**Point defects in crystals that contain selenium: maximum shift of a host atom, gap between filled and empty levels and maximum atomic spin moment**

The table below lists the maximum shift of a host atom, gap between filled and empty levels and maximum atomic spin moment of 9 point defects in crystals that contain selenium, calculated with rev-vdW-DF2 in VASP.

<table>
<tr><th>crystal</th><th>crystal structure</th><th>defect</th><th>max. shift of a host atom (Å)</th><th>gap between filled and empty levels (eV)</th><th>max. spin moment of an atom (μB)</th></tr>
<tr><td>AlPSe4</td><td>I222</td><td>Al vacancy, cell of 35 atoms</td><td>2.02</td><td>0.06</td><td>0.194</td></tr>
<tr><td>CrSe2</td><td>P6_3/mmc</td><td>B interstitial, +1% biaxial strain in the (0001) plane, cell of 25 atoms</td><td>0.29</td><td>0.19</td><td>0.598</td></tr>
<tr><td>WSeS</td><td>P-6m2</td><td>W-on-S antisite, cell of 24 atoms</td><td>0.09</td><td>0.00</td><td>1.253</td></tr>
<tr><td>W3MoSe8</td><td>Pmm2</td><td>Mo-on-Se antisite (site 1 of 4), cell of 24 atoms</td><td>0.10</td><td>0.00</td><td>1.447</td></tr>
<tr><td>WMo3Se8</td><td>Pmm2</td><td>Mo-on-Se antisite (site 1 of 4), cell of 24 atoms</td><td>0.07</td><td>0.00</td><td>1.509</td></tr>
<tr><td>WMoSe2S2</td><td>P-6m2</td><td>Mo-on-S antisite, cell of 24 atoms</td><td>0.08</td><td>0.08</td><td>1.601</td></tr>
<tr><td>WMoTe2Se2</td><td>P3m1</td><td>Mo-on-Te antisite (next to 3 W), cell of 24 atoms</td><td>0.16</td><td>0.00</td><td>1.164</td></tr>
<tr><td>WMoSeS3</td><td>P3m1</td><td>W-on-S antisite (site 2 of 3), cell of 24 atoms</td><td>0.10</td><td>0.00</td><td>1.131</td></tr>
<tr><td>W2Se3S</td><td>P-3m1</td><td>W-on-Se antisite (site 1 of 3), cell of 36 atoms</td><td>0.10</td><td>0.00</td><td>1.129</td></tr>
</table>

In general, a larger maximum shift of a host atom goes with a smaller maximum atomic spin moment in this table, though not in every case. For the Mo-on-Te antisite in WMoTe2Se2 and the W-on-Se antisite in W2Se3S, the tendency is reversed. Although the Mo-on-Te antisite in WMoTe2Se2 has the larger maximum shift of a host atom (0.16 Å against 0.10 Å), its maximum atomic spin moment of 1.164 μB is larger than that of the W-on-Se antisite in W2Se3S, 1.129 μB. At 2.02 Å, the maximum shift of a host atom of the Al vacancy in AlPSe4 is the largest in the table, while the Mo-on-Se antisite in WMo3Se8 has the smallest, 0.07 Å.